# Computed volume per atom and density of states near the Fermi level for a set of crystals of space group P4/mmm that contain nitrogen

For 12 crystals of space group P4/mmm that contain nitrogen I computed the volume per atom and density of states near the Fermi level with MS2 in VASP 6.6.1. The table gives the results.

| crystal | volume per atom (Å³) | DOS within 0.2 eV of the Fermi level (states/eV per atom) |
|---|---|---|
| Zr2SN | 14.858 | 0.52 |
| Hf2SN | 14.099 | 0.48 |
| ZrHfCN | 12.131 | 0.22 |
| ZrNbCN | 11.770 | 0.36 |
| HfNbCN | 11.402 | 0.36 |
| HfTaCN | 11.202 | 0.31 |
| HfMoCN | 11.025 | 0.61 |
| ZrMoN2 | 11.012 | 0.63 |
| HfWCN | 10.979 | 0.50 |
| ZrCrN2 | 10.670 | 0.33 |
| HfVCN | 10.522 | 0.60 |
| TiNbCN | 10.507 | 0.38 |

I find no clear link between the density of states near the Fermi level and the volume per atom in this set. I find no consistent direction for the volume per atom along TiNbCN 10.507 Å³, ZrNbCN 11.770 Å³, HfNbCN 11.402 Å³, a series in which one element moves down its group. Zr2SN has the largest volume per atom in the table (14.858 Å³), and TiNbCN has the smallest volume per atom (10.507 Å³).